Effective hole mass, minimum optical phonon frequency and transverse speed of sound for a set of crystals of three elements

Using rev-vdW-DF2 in CP2K 2026.2, we obtained the effective hole mass, minimum optical phonon frequency and transverse speed of sound of 10 crystals of three elements. The table shows them.

```
crystal          hole mass (mₑ)  min. optical phonon at Γ (cm⁻¹)  transverse speed of sound (km/s)
B3AsP2 (Imm2)               0.3                           220.59                             6.291
BaLiBi (P-6m2)              0.1                            65.20                             1.830
GeSnS2 (R3m)                0.4                            53.33                             2.161
BaLiSb (P-6m2)              0.2                            77.24                             2.159
LiGaS2 (I-42d)              0.6                           100.21                             2.728
YAlN2 (R-3m)                0.4                           159.49                             4.125
Al3AsP2 (I-4m2)             0.3                           105.67                             4.000
KSnP (P6_3mc)               0.4                            40.85                             2.340
ScGaN2 (R-3m)               0.6                           132.25                             4.168
Cd2SeS (P-4m2)              0.2                            43.13                             1.694
```

The transverse speed of sound ranges from 1.694 km/s for Cd2SeS to 6.291 km/s for B3AsP2. A trend links the two properties. When the minimum optical phonon frequency is higher, the transverse speed of sound is usually higher as well. Compare BaLiBi with KSnP. The minimum optical phonon frequency of BaLiBi is higher, at 65.20 cm⁻¹ against 40.85 cm⁻¹. But its transverse speed of sound is lower, at 1.830 km/s against 2.340 km/s. The mean transverse speed of sound is 4.210 km/s among the 3 crystals that contain phosphorus and 2.695 km/s among the remaining ones.